### Calculated maximum atomic spin moment and density of states near the Fermi level of point defects in crystals that contain iron

Here 15 point defects in crystals that contain iron are compared by their maximum atomic spin moment and density of states near the Fermi level, each value calculated with r2SCAN as implemented in VASP. The crystal structures used here had previously been relaxed with PBEsol.

| crystal | crystal structure | defect | max. spin moment of an atom (μB) | DOS within 0.4 eV of the Fermi level (states/eV per atom) |
|---|---|---|---|---|
| MnAl2FeRh4 | P4/mmm | Rh vacancy, cell of 31 atoms | 3.9 | 0.301 |
| RbFe2Bi2 | I4/mmm | 25% Sb | 2.6 | 0.450 |
| Fe2NiPd | P4/mmm | 25% Co | 3.0 | 0.662 |
| AlGaFe3 | R-3m | 25% Cd | 2.4 | 0.583 |
| FeNi3 | Cu3Au type | Cr-doped, cell of 32 atoms | 3.1 | 0.685 |
| Fe3O4 | Fd-3m | Ni-doped, cell of 28 atoms | 4.1 | 0.556 |
| Fe2Co3Ag3 | P4mm | 25% Ni | 3.1 | 0.682 |
| MnFeNi6 | P4/mmm | 16.7% Li, −2% biaxial strain in the (001) plane | 3.7 | 0.515 |
| Fe3Co2Pd | P4/mmm | 16.7% Pt | 3.1 | 0.577 |
| Fe11Si5 | Pm-3m | Co-doped, cell of 32 atoms | 2.8 | 0.654 |
| Fe3Ge2 | P-6m2 | 16.7% Al | 2.7 | 0.560 |
| Fe5SiB2 | I4/mcm | Ge-doped, cell of 32 atoms | 2.5 | 0.555 |
| Fe3PdN | Pm-3m | 25% O | 2.8 | 0.652 |
| Fe | hcp | Ru-doped, cell of 36 atoms | 2.7 | 1.089 |
| CrAl2FeCo4 | R-3m | 25% Cd | 2.9 | 0.753 |

Comparing maximum atomic spin moment with density of states near the Fermi level row by row, no consistent pattern appears.